## Crystals of space group P2_1/c: band gap and volume per atom

For 16 crystals of space group P2_1/c, the band gap and volume per atom are given in the following table. The values were obtained from calculations with PBE in CP2K. The mean atomic mass in the table is not a result of the calculations. It follows directly from the formula.

```
crystal     band gap (eV)  mean atomic mass (u)  volume per atom (Å³)
CaBHO3               4.94                    17                  11.0
TiO2                 2.31                    27                  10.0
SrSiN2               2.95                    36                  14.2
Ge2O3                1.85                    39                  11.5
TcO2                 0.00                    43                  10.9
RuP4                 0.76                    45                  15.6
CaLa2TiO6            3.26                    46                  13.9
La2YScO6             4.46                    51                  14.6
Sn2O3                1.20                    57                  14.8
RhSi                 0.00                    65                  13.6
RbBSe3               1.42                    67                  29.2
Rb2BaSrBr6           4.34                    88                  42.5
Pb2O3                0.98                    92                  16.3
Rb2SrPbBr6           2.57                    95                  40.1
RuSb4                0.00                   118                  26.2
PdBi                 0.00                   158                  22.4
```

The largest volume per atom in the table is found for Rb2BaSrBr6 (42.5 Å³), and the smallest volume per atom for TiO2 (10.0 Å³). When the crystals are compared in pairs, the one with the higher mean atomic mass usually also has the larger volume per atom.

An exception to this tendency is formed by RhSi and RuP4. The mean atomic mass of RhSi is higher (65 u against 45 u), yet its volume per atom (13.6 Å³) is smaller than that of RuP4 (15.6 Å³). A further exception is found for PdBi and Rb2BaSrBr6. The higher mean atomic mass is held by PdBi (158 u against 88 u), yet its volume per atom is smaller: 22.4 Å³ compared with 42.5 Å³ for Rb2BaSrBr6. The series Ge2O3 11.5 Å³, Sn2O3 14.8 Å³, Pb2O3 16.3 Å³ shows what happens when one element is moved down its group of the periodic table: the volume per atom increases at every step. The 3 crystals that contain rubidium have a mean volume per atom of 37.3 Å³. For the others, a mean of 15.0 Å³ is found.